The following table lists 17 crystals of space group Fm-3m together with their mean nearest-neighbour distance, formation energy and density, values that were obtained from LDA calculations carried out in VASP.

```
crystal	mean nearest-neighbour distance (Å)	formation energy (eV/atom)	density (g/cm³)
K2WCl6	2.56	-1.532	3.8
Ba2SbPS6	2.53	-1.006	4.6
Ba2SbPSe6	2.69	-0.790	5.7
V3Al	2.57	-0.075	5.7
Cs2TlFeF6	2.24	-2.536	5.9
Sr2LaHfO6	2.24	-3.213	6.3
BaSrNb2O6	2.18	-3.284	6.5
Sr2TiPbO6	2.13	-2.772	6.6
Ba2SbPO6	2.02	-2.529	6.8
Sr2SnPbO6	2.21	-2.287	7.1
Sr2HfFeO6	2.04	-3.098	7.2
FePb2I6	2.76	-0.550	7.5
TaSn2BiO6	2.19	-1.791	8.0
RbKW2O6	2.12	-2.528	8.1
Fe3Sn	2.53	0.040	9.6
Nb3W	2.78	-0.042	11.6
KW3	2.80	1.676	14.6
```

Within this set, KW3 has the largest mean nearest-neighbour distance, at 2.80 Å, whereas Ba2SbPO6 has the smallest mean nearest-neighbour distance, at 2.02 Å. There is a general tendency for the mean nearest-neighbour distance to increase along with the formation energy: a higher formation energy usually goes together with a larger mean nearest-neighbour distance. RbKW2O6 runs against this tendency: its formation energy of -2.528 eV/atom is higher than that of Sr2LaHfO6 (-3.213 eV/atom), yet its mean nearest-neighbour distance, 2.12 Å, is smaller than the 2.24 Å found for Sr2LaHfO6. The densities obtained here are likely to be slightly too high, since LDA usually gives volumes slightly smaller than measured.